Crystals that contain tin: formation energy and minimum direct gap

Listed are 13 crystals that contain tin together with their formation energy and minimum direct gap. The numbers come from calculations with PBEsol, run in VASP 6.6.1. Unlike the other columns, the mean atomic mass comes from the formula alone and needs no calculation.

| crystal | structure | formation energy (eV/atom) | mean atomic mass (u) | minimum direct gap (eV) |
|---|---|---|---|---|
| Hf2SnPbO6 | Amm2 | -2.6483 | 77.9 | 1.67 |
| HfSn3O8 | I-42m | -2.1436 | 55.2 | 1.91 |
| ZnSnO2 | Pm | -1.2124 | 54.0 | 1.29 |
| SiGeSn2O8 | Immm | -1.9496 | 38.8 | 1.42 |
| K2SnPbO3 | C2 | -1.4129 | 64.6 | 1.18 |
| Mg4SiSnO8 | P3m1 | -2.5149 | 26.6 | 2.93 |
| SnF2 | rutile | -2.1649 | 52.2 | 2.62 |
| Sn2CN4 | Pm | 0.6018 | 43.6 | 0.25 |
| GeSnO4 | Pmmm | -1.6984 | 42.6 | 0.70 |
| Hf3SnO8 | Cmmm | -3.0877 | 65.2 | 2.09 |
| HfSn5N8 | F-43m | -0.2301 | 63.1 | 0.79 |
| ZrGe2SnO6 | Pm | -1.8827 | 45.1 | 2.79 |
| SiGe2Sn3N8 | Pm | -0.1164 | 45.8 | 1.04 |

At 2.93 eV, Mg4SiSnO8 tops the table in minimum direct gap, while Sn2CN4 sits at the bottom with 0.25 eV. As a rough rule in this set, the higher the formation energy, the smaller the minimum direct gap, with some pairs breaking the pattern. There are exceptions, ZrGe2SnO6 among them. Its formation energy (-1.8827 eV/atom) is higher than that of Hf2SnPbO6 (-2.6483 eV/atom), while its minimum direct gap (2.79 eV) is larger than that of Hf2SnPbO6 (1.67 eV). The 3 crystals that contain nitrogen have a mean minimum direct gap of 0.69 eV. The others average 1.86 eV.